# Table of volume per atom and formation energy for crystals that contain iron

MACE 0.3.16 was used with MACE-MPA-0 to calculate volume per atom and formation energy. The calculations cover 12 crystals that contain iron. The table below gives the results. The column for mean atomic mass does not come from the calculations. It is derived from the formula of each crystal.

```
crystal            volume per atom (Å³)  formation energy (eV/atom)  mean atomic mass (u)
FePb (P6/mmm)                     20.30                      0.3858                 131.5
Zr6FeS2 (P-62m)                   18.34                     −0.7159                  74.1
Hf2InFe4As (R-3m)                 14.37                     −0.1062                  96.3
MnFe4Pd2Pt (Pmmm)                 13.69                     −0.0364                  85.8
V2FeMo (Heusler)                  13.25                     −0.1193                  63.4
ZnAl2FeNi2 (Pm)                   12.05                     −0.4041                  48.8
Fe7Ni (Im-3m)                     11.82                      0.0153                  56.2
MnFe4Co3 (Cmm2)                   11.56                      0.0170                  56.9
FeCo3Ni3Ge (P4mm)                 11.38                     −0.1082                  60.2
Fe2Ni3 (Immm)                     11.34                     −0.0492                  57.6
Mn2Fe3 (Immm)                     10.68                      0.0413                  55.5
FeCo3B4 (Cm)                       7.84                     −0.3415                  34.5
```

Sorting by mean atomic mass gives a rough picture of the volume per atom. Crystals with a higher mean atomic mass mostly also have a larger volume per atom. Compare Fe2Ni3 with ZnAl2FeNi2. The mean atomic mass is 57.6 u for Fe2Ni3 and 48.8 u for ZnAl2FeNi2, so it is higher for Fe2Ni3. The volume per atom is 11.34 Å³ for Fe2Ni3 and 12.05 Å³ for ZnAl2FeNi2, which is smaller for Fe2Ni3.